Calculated maximum zone-centre phonon frequency without LO shift and volume per atom of crystals that contain ruthenium

For 10 crystals that contain ruthenium, the maximum zone-centre phonon frequency without LO shift and volume per atom were calculated with PET-MAD-S 1.6+D3(BJ), using UPET, and are listed below.

| crystal | max. phonon at Γ, no LO shift (cm⁻¹) | volume per atom (Å³) |
|---|---|---|
| RuSi (P2_13) | 411.61 | 12.8 |
| Ru4Ge3C (R3) | 633.25 | 13.4 |
| Ru2SiGe (P2_1) | 403.06 | 13.5 |
| GaRu2P (P2_1) | 454.49 | 13.6 |
| RuP2 (Pnnm) | 473.18 | 14.3 |
| Ru4Ge3Pb (R3) | 278.18 | 15.3 |
| TaRuP (half-Heusler) | 305.95 | 16.5 |
| RuAs2 (Pnnm) | 312.82 | 16.6 |
| RuSb2 (Pnnm) | 243.40 | 21.2 |
| RuSn2 (rutile) | 262.14 | 23.3 |

In most cases, a larger volume per atom goes with a lower maximum zone-centre phonon frequency without LO shift. RuP2 and RuSi depart from this tendency. The volume per atom of RuP2 is larger (14.3 Å³ against 12.8 Å³), but its maximum zone-centre phonon frequency without LO shift is higher (473.18 cm⁻¹ against 411.61 cm⁻¹). Likewise, RuAs2 has a larger volume per atom than Ru4Ge3Pb (16.6 Å³ against 15.3 Å³) and still shows a higher maximum zone-centre phonon frequency without LO shift (312.82 cm⁻¹ against 278.18 cm⁻¹). In the table, the maximum zone-centre phonon frequency without LO shift of Ru4Ge3C (633.25 cm⁻¹) is the highest, and that of RuSb2 (243.40 cm⁻¹) the lowest. The volume per atom of Ru4Ge3C, 13.4 Å³, is close to that of GaRu2P, 13.6 Å³. Their maximum zone-centre phonon frequencies without LO shift differ clearly: 633.25 cm⁻¹ against 454.49 cm⁻¹.